# Crystals of three elements: minimum optical phonon frequency, maximum atomic spin moment and maximum zone-centre phonon frequency without LO shift

Listed here are 9 crystals of three elements together with their minimum optical phonon frequency, maximum atomic spin moment and maximum zone-centre phonon frequency without LO shift. The values come from PBEsol calculations run in GPAW 26.7.0.

| crystal | structure | min. optical phonon at Γ (cm⁻¹) | max. spin moment of an atom (μB) | max. phonon at Γ, no LO shift (cm⁻¹) |
|---|---|---|---|---|
| MnCdSe2 | P3m1 | 37 | 4.199 | 214.6 |
| FeCo2Pt | Pmmm | 123 | 2.615 | 264.0 |
| MnFe2Si | Heusler | 250 | 2.372 | 351.2 |
| MnCdTe2 | P-3m1 | 70 | 3.974 | 152.1 |
| AlCoCu | half-Heusler | 216 | 0.000 | 313.7 |
| Mn2CoNi | P4/mmm | 202 | 3.059 | 304.3 |
| Fe2CoGe | F-43m | 220 | 2.616 | 266.3 |
| NbCoSb | half-Heusler | 200 | 0.886 | 234.8 |
| MnInBr3 | R3m | 20 | 4.300 | 166.1 |

Crystals with a higher maximum zone-centre phonon frequency without LO shift tend to have a higher minimum optical phonon frequency as well. For MnCdSe2 and MnCdTe2, the relation is reversed. The maximum zone-centre phonon frequency without LO shift of MnCdSe2 is higher (214.6 cm⁻¹ against 152.1 cm⁻¹), but its minimum optical phonon frequency is lower (37 cm⁻¹ against 70 cm⁻¹). The maximum zone-centre phonon frequency without LO shift of FeCo2Pt, 264.0 cm⁻¹, is close to the 266.3 cm⁻¹ of Fe2CoGe. Their values of the minimum optical phonon frequency are well apart, 123 cm⁻¹ and 220 cm⁻¹.